Calculated values: Fermi velocity and mean nearest-neighbour distance of crystals that contain oxygen

This table gives calculated Fermi velocity and mean nearest-neighbour distance for 9 crystals that contain oxygen. The calculations used r2SCAN and were run in VASP. The chemical formula fixes the mean atomic mass, so this quantity requires no calculation.

| crystal | structure | mean Fermi velocity (×10⁵ m/s) | mean atomic mass (u) | mean nearest-neighbour distance (Å) |
|---|---|---|---|---|
| Sn2O | CdI2 type | 10.550 | 84.5 | 2.4770 |
| Ag2O | CdI2 type | 3.757 | 77.2 | 2.3140 |
| NaPbO2 | P4/mmm | 8.199 | 65.5 | 2.2729 |
| BaPdO2 | P4/mmm | 2.692 | 68.9 | 2.2436 |
| NaCdO2 | P4/mmm | 1.989 | 41.8 | 2.2434 |
| TaGaO2 | R-3m | 6.926 | 70.7 | 2.1483 |
| GePbCO | P3m1 | 2.918 | 77.0 | 2.1318 |
| CuSnO2 | I4mm | 3.124 | 53.6 | 2.0425 |
| AlCuO2 | P3m1 | 1.149 | 30.6 | 1.8178 |

There is a general tendency for the Fermi velocity to be higher when the mean atomic mass is higher. Against this tendency, the Fermi velocity of GePbCO is lower than that of NaPbO2, 2.918 ×10⁵ m/s as opposed to 8.199 ×10⁵ m/s, even though GePbCO has the higher mean atomic mass of the two (77.0 u as opposed to 65.5 u). At 10.550 ×10⁵ m/s, Sn2O has the highest Fermi velocity in the table, and AlCuO2, at 1.149 ×10⁵ m/s, has the lowest.